## Crystals of space group P4mm, calculated Young's modulus and elastic constant C12

For 14 crystals of space group P4mm, the table lists Young's modulus and elastic constant C12 as calculated at the PET-MAD-S 1.6 level in UPET. Unlike the other columns, the mean atomic mass is fixed by the formula.

| crystal | Young's modulus (GPa) | mean atomic mass (u) | C12 (GPa) |
|---|---|---|---|
| Nb2Ge2BiSb | 191 | 110.30 | 88.8 |
| MoTeO6 | 280 | 39.94 | 204.0 |
| Cu4SbAs | 55 | 75.14 | 71.5 |
| Mo2Si3Ge | 390 | 58.13 | 104.2 |
| Ca4SnBi | 51 | 81.33 | 8.5 |
| La2Pd3IrSi4 | 113 | 90.16 | 65.0 |
| WMoSi2Ge2 | 364 | 80.20 | 103.8 |
| Nb2CuAg | 77 | 89.31 | 159.1 |
| LaYPt4Si4 | 112 | 112.05 | 73.1 |
| Na2Mg2SbP | 34 | 41.22 | 2.4 |
| Ti3Nb2Al11 | 169 | 39.14 | 91.0 |
| BaPd2GeP | 101 | 90.75 | 44.7 |
| BaPd2TeC | 65 | 97.96 | 40.1 |
| Cs2Na2PBr | 22 | 70.45 | 1.3 |

At the top end of Young's modulus is Mo2Si3Ge with 390 GPa. At the bottom end is Cs2Na2PBr with 22 GPa. Crystals with a higher Young's modulus mostly have a higher elastic constant C12 as well.

The tendency does not hold for Nb2Ge2BiSb and Nb2CuAg. Although Nb2Ge2BiSb has the higher Young's modulus, 191 GPa compared with 77 GPa, its elastic constant C12 of 88.8 GPa is lower than the 159.1 GPa of Nb2CuAg. Taking only the 3 crystals that contain molybdenum, the mean Young's modulus is 345 GPa, compared with 90 GPa for all other entries. Whether all of these crystals can be made is not something these calculations show. Some of them exist only on paper.